The table covers 9 point defects in crystals that contain sulfur. Its columns give the maximum shift of a host atom and defect formation energy. Every value comes from a calculation with PET-OMat-S+D3(BJ) in UPET 0.3.1.

| crystal | crystal structure | defect | max. shift of a host atom (Å) | defect formation energy (eV) |
|---|---|---|---|---|
| HfSnSeS3 | P3m1 | Se interstitial, cell of 25 atoms | 3.26 | 1.9 |
| W2TeS3 | P3m1 | W interstitial, cell of 25 atoms | 0.99 | 3.8 |
| W3MoS8 | P-6m2 | Mo interstitial, cell of 49 atoms | 0.96 | 2.0 |
| Ga4Te2SeS | P3m1 | Se vacancy (site 1 of 2), cell of 47 atoms | 0.36 | 3.0 |
| Rb2S | Pnma | S vacancy, cell of 23 atoms | 0.17 | 4.2 |
| TiS2 | Fd-3m | Ti vacancy, cell of 23 atoms | 0.12 | 3.1 |
| W2SeS3 | P3m1 | W vacancy (next to 6 S), cell of 23 atoms | 0.06 | 6.2 |
| Mg3CdS4 | Pm-3m | S vacancy (next to 6 Mg), cell of 31 atoms | 0.04 | 5.0 |
| WMoS4 | Pmma | W vacancy, cell of 23 atoms | 0.04 | 6.5 |

Crystals with a higher defect formation energy mostly have a smaller maximum shift of a host atom. Check the W interstitial in W2TeS3 and the Se vacancy in Ga4Te2SeS for yourself. The W interstitial in W2TeS3 has the higher defect formation energy (3.8 eV, against 3.0 eV for the Se vacancy in Ga4Te2SeS), yet its maximum shift of a host atom (0.99 Å) is larger than that of the Se vacancy in Ga4Te2SeS (0.36 Å). The W vacancy in WMoS4 has the highest defect formation energy in the table, at 6.5 eV. The Se interstitial in HfSnSeS3 has the lowest, at 1.9 eV.